What follows is a table of 11 crystals that contain platinum. The elastic constant C44, longitudinal speed of sound and bulk modulus in it were calculated at the PET-OMat-S level with UPET.

| crystal | structure | C44 (GPa) | longitudinal speed of sound (km/s) | bulk modulus (GPa) |
|---|---|---|---|---|
| Pt2Bi3 | P6_3/mmc | 23.37 | 2.958 | 89.2 |
| ThPt2Ge2 | P4/nmm | 21.46 | 3.644 | 143.3 |
| Mn9Ni2Pt | P4/mmm | 129.97 | 5.397 | 146.8 |
| CoPtTe2 | P-3m1 | 16.89 | 3.600 | 103.9 |
| Fe2Ni2Pt | I4mm | 112.32 | 5.157 | 189.9 |
| TaInPt | half-Heusler | 62.32 | 4.170 | 156.2 |
| CoNi6Pt | P4/mmm | 123.41 | 5.430 | 202.8 |
| CoPtGe | half-Heusler | 35.73 | 4.373 | 167.2 |
| Co2PtSi6 | P-3m1 | 53.21 | 5.781 | 145.9 |
| SrAlPt | P-6m2 | 21.20 | 3.278 | 54.2 |
| Al3NiPt | P3m1 | 78.97 | 5.726 | 139.8 |

On the whole, elastic constant C44 and bulk modulus rise together here. Where the elastic constant C44 is higher, the bulk modulus is usually higher as well. For Al3NiPt and CoPtGe, the elastic constant C44 is 78.97 GPa and 35.73 GPa, and the bulk modulus is 139.8 GPa and 167.2 GPa. Here the crystal with the higher elastic constant C44 has the lower bulk modulus, against the tendency.

Although ThPt2Ge2 and SrAlPt nearly match in elastic constant C44 (21.46 GPa, 21.20 GPa), their bulk modulus values of 143.3 GPa and 54.2 GPa are clearly apart. Averaged over the 4 crystals that contain nickel, the bulk modulus comes to 169.8 GPa, compared with 122.8 GPa for the remaining ones. The highest bulk modulus in the table belongs to CoNi6Pt (202.8 GPa). The lowest belongs to SrAlPt (54.2 GPa).